Here are 9 crystals of space group Imma with their band gap and lattice parameter b. The values come from PBE calculations run in ABINIT.

\begin{tabular}{lrr}
\hline
crystal & band gap (eV) & b (Å) \\
\hline
Sn & 0.0 & 6.11 \\
TiSnS4 & 0.0 & 7.44 \\
ZrSnS4 & 0.3 & 7.43 \\
HfSnS4 & 0.3 & 7.43 \\
ZrPtS4 & 0.5 & 7.39 \\
SrSnO3 & 1.6 & 8.14 \\
CsAlSO & 3.0 & 7.32 \\
SrHfO3 & 4.1 & 8.18 \\
BaSrI2F2 & 4.3 & 6.27 \\
\hline
\end{tabular}

Band gap and lattice parameter b show no clear connection in this set of crystals. Splitting the table: 3 crystals contain strontium, and their mean band gap is 3.3 eV, against 0.7 eV for the remaining ones. ZrPtS4 and CsAlSO are close in lattice parameter b, 7.39 Å against 7.32 Å. In band gap they sit well apart, 0.5 eV against 3.0 eV.